For 9 crystals of space group Pc that contain phosphorus, we calculated the volume per atom and lattice parameter c with PET-OMAD-S in UPET, and the results are collected in the table below.

```
crystal         volume per atom (Å³)  c (Å)
Ta2AsP                         16.27  6.201
Nb2AsP                         16.40  6.210
Os2P2NCl                       13.74  5.606
Ga4As3P                        22.02  6.862
TaNbP2                         15.51  6.106
Ta2PN2Cl                       13.95  5.497
Cd2Sn2AsP3                     25.81  8.405
Cu3PS4                         17.31  6.736
Al3Ga3Sb2As2P2                 23.78  7.024
```

The lattice parameter c ranges from 5.497 Å for Ta2PN2Cl to 8.405 Å for Cd2Sn2AsP3. Crystals with a larger lattice parameter c tend to have a larger volume per atom as well. For Os2P2NCl and Ta2PN2Cl, the trend does not hold: the lattice parameter c is 5.606 Å for Os2P2NCl and 5.497 Å for Ta2PN2Cl, whereas the volume per atom is 13.74 Å³ and 13.95 Å³, respectively, so the volume per atom of Os2P2NCl is smaller. Of the crystals in the table, 5 contain arsenic. Their mean lattice parameter c is 6.940 Å, whereas that of the others is 5.986 Å.